### Crystals of two elements: band gap and effective electron mass

For 6 crystals of two elements, the band gap and effective electron mass were calculated with LDA using FLEUR MaX-R8.1. The results are collected in the following table. Prior to these calculations, all structures had been relaxed using rVV10.

```
crystal          band gap (eV)  electron mass (mₑ)
WS2 (P6_3/mmc)            0.93                0.56
WO2 (P6_3/mmc)            0.93                0.57
WTe2 (P6_3/mmc)           0.79                0.46
PbS (rock salt)           0.39                0.14
SnS (Pnma)                0.90                0.21
WSe2 (P6_3/mmc)           0.93                0.52
```

On the whole, the effective electron mass is larger where the band gap is larger, though the tendency is not strict. Comparing SnS with WTe2 gives a counterexample. The band gap is larger for SnS (0.90 eV against 0.79 eV), while the effective electron mass is smaller (0.21 mₑ against 0.46 mₑ).